## Computed Poisson's ratio, elastic constant C12 and Debye temperature for crystals of three elements

We calculated the Poisson's ratio, elastic constant C12 and Debye temperature of 13 crystals of three elements using EAM as implemented in LAMMPS. The table below collects the values.

| crystal | structure | Poisson's ratio | C12 (GPa) | elastic Debye temperature (K) |
|---|---|---|---|---|
| FeCo2Pd | P-6m2 | 0.358 | 150 | 334.02 |
| FeCo3Pt4 | P-4m2 | 0.370 | 203 | 282.82 |
| FeNiPt | P3m1 | 0.372 | 147 | 268.18 |
| FeCo4Ni4 | I4/mmm | 0.325 | 70 | 417.22 |
| NiCu2Pt | R3m | 0.349 | 114 | 278.97 |
| CoNi2Pt3 | P4/mmm | 0.376 | 158 | 273.13 |
| Ni2CuPt | P3m1 | 0.347 | 150 | 295.53 |
| FeNi4Pd | P-3m1 | 0.329 | 113 | 367.95 |
| CoNi2Cu | R-3m | 0.299 | 111 | 430.10 |
| FeAuPt2 | P4/mmm | 0.378 | 209 | 258.86 |
| Al2Cu3Ag | P3m1 | 0.373 | 88 | 292.20 |
| FeNi2Pd | R3m | 0.341 | 111 | 340.02 |
| CoNi2Cu2 | R-3m | 0.295 | 101 | 412.33 |

- Where the Debye temperature was higher, the elastic constant C12 was usually lower.
- Not every pair followed this tendency. FeNi4Pd had the higher Debye temperature (367.95 K against 292.20 K for Al2Cu3Ag), yet its elastic constant C12 was higher: 113 GPa against 88 GPa.
- The Debye temperature hardly separated Ni2CuPt from Al2Cu3Ag (295.53 K against 292.20 K). The elastic constant C12 did, at 150 GPa against 88 GPa.